Crystals that contain titanium: shear modulus, transverse speed of sound and density of states near the Fermi level

Listed in this table are 7 crystals that contain titanium, together with their shear modulus, transverse speed of sound and density of states near the Fermi level. All values were calculated with LDA using GPAW.

```
crystal	structure	shear modulus (GPa)	transverse speed of sound (km/s)	DOS within 0.2 eV of the Fermi level (states/eV per atom)
TiTaNb2	Heusler	26	1.6	1.748
Ti2MnCr	Heusler	40	2.5	1.595
TiOs	CsCl type	145	3.2	0.205
TiAlCu2	Heusler	67	3.2	0.408
TiB	rock salt	87	4.4	0.586
TiTaAl6	Cmmm	107	4.5	0.290
TiTaCN	P4/mmm	226	4.6	0.350
```

At the upper end of the range in density of states near the Fermi level stands TiTaNb2, with 1.748 states/eV per atom. At the lower end stands TiOs, with 0.205 states/eV per atom. In general, a higher shear modulus is accompanied by a lower density of states near the Fermi level, though the relation is not strict. The tendency does not hold for TiB and TiAlCu2. With a shear modulus of 87 GPa, TiB lies above TiAlCu2 at 67 GPa, yet the density of states near the Fermi level of TiB is higher, with 0.586 states/eV per atom against 0.408 states/eV per atom.